Crystals that contain lithium compared by maximum zone-centre phonon frequency without LO shift, mean nearest-neighbour distance and density

The table below lists 11 crystals that contain lithium with their maximum zone-centre phonon frequency without LO shift, mean nearest-neighbour distance and density, all of them calculated with MACE-MPA-0 in MACE.

| crystal | structure | max. phonon at Γ, no LO shift (cm⁻¹) | mean nearest-neighbour distance (Å) | density (g/cm³) |
|---|---|---|---|---|
| NaLiFe2Bi2 | P4mm | 429.86 | 2.8083 | 6.9 |
| LiLaHfTiO6 | F-43m | 870.61 | 2.1316 | 6.1 |
| LiAg3I4 | C2/m | 158.75 | 3.0381 | 6.0 |
| Li3Ag3AsN | P3m1 | 469.93 | 2.4157 | 5.8 |
| Li2GaBiO4 | P-3m1 | 833.47 | 1.9060 | 5.2 |
| LiAgB2Se4 | I-4 | 534.77 | 2.2306 | 5.0 |
| Li2ZnGeO4 | C2/m | 577.79 | 1.9908 | 4.8 |
| Li3InMo2As2O14 | P-1 | 898.53 | 1.8207 | 4.2 |
| Li4InAg3S4 | P-43m | 289.69 | 2.6343 | 4.1 |
| Li2AlRhO4 | P-3m1 | 870.57 | 1.8438 | 3.8 |
| LiScO2 | P6_3/mmc | 893.26 | 1.8749 | 2.7 |

Of all the crystals here, the maximum zone-centre phonon frequency without LO shift is highest for Li3InMo2As2O14 (898.53 cm⁻¹) and lowest for LiAg3I4 (158.75 cm⁻¹). Looking across the table, a larger mean nearest-neighbour distance tends to come with a lower maximum zone-centre phonon frequency without LO shift. An exception is LiLaHfTiO6: its mean nearest-neighbour distance is larger than that of Li2GaBiO4 (2.1316 Å against 1.9060 Å), yet its maximum zone-centre phonon frequency without LO shift is higher (870.61 cm⁻¹ against 833.47 cm⁻¹). The 6 crystals that contain oxygen have a mean maximum zone-centre phonon frequency without LO shift of 824.04 cm⁻¹, while the others average 376.60 cm⁻¹.